Here we have calculated the mean nearest-neighbour distance and density for 20 crystals of space group P4mm that contain selenium, using rev-vdW-DF2 as the method and VASP 6.6.1 as the program, and collected the results in a table. One column needs no calculation at all: the mean atomic mass comes straight from the formula of each crystal.

```
crystal	mean atomic mass (u)	mean nearest-neighbour distance (Å)	density (g/cm³)
MgTiSe3	61.82	2.46	3.6
Hg3SnTeSe3	135.62	2.86	8.7
Fe2TeSe	79.57	2.43	6.8
CdCu2PbSe4	95.32	2.58	6.6
Cd2TeSe	107.85	2.93	7.0
Cr2TeSe	77.64	2.47	6.4
SnPbSe2	120.96	2.92	7.2
Ni4Te3Se	87.07	2.46	7.4
Cr2SeS	53.76	2.33	5.1
CaZnSn2Se4	82.35	2.75	5.3
MgCuSe2	61.45	2.52	4.4
Sn4TeSe3	104.92	2.93	6.0
Ni2SeS	57.10	2.24	5.6
SnPb3Se4	132.02	2.96	7.8
Mg2Pb2Te2SeS	103.66	2.84	6.2
Cd3SnTe2Se2	108.64	2.89	6.8
SnPb3TeSe3	138.10	3.00	7.6
CdSn3Se4	98.05	2.80	6.0
Ni11Ge2Se4	65.10	2.39	7.8
MgSn5Se6	90.97	2.81	5.5
```

The mean nearest-neighbour distance and the mean atomic mass generally go up together here: where the mean nearest-neighbour distance is larger, the mean atomic mass is usually higher too. We should not expect the rule to hold for every pair. For MgCuSe2 and Fe2TeSe, the mean nearest-neighbour distance values are 2.52 Å and 2.43 Å, so MgCuSe2 has the larger one, but the mean atomic mass values are 61.45 u and 79.57 u, and the mean atomic mass of MgCuSe2 is lower. Reading down the column, we find that the mean nearest-neighbour distance is largest for SnPb3TeSe3, at 3.00 Å, and smallest for Ni2SeS, at 2.24 Å.

We should add that calculations alone do not show whether all of these crystals can be made. Several of them are so far purely theoretical.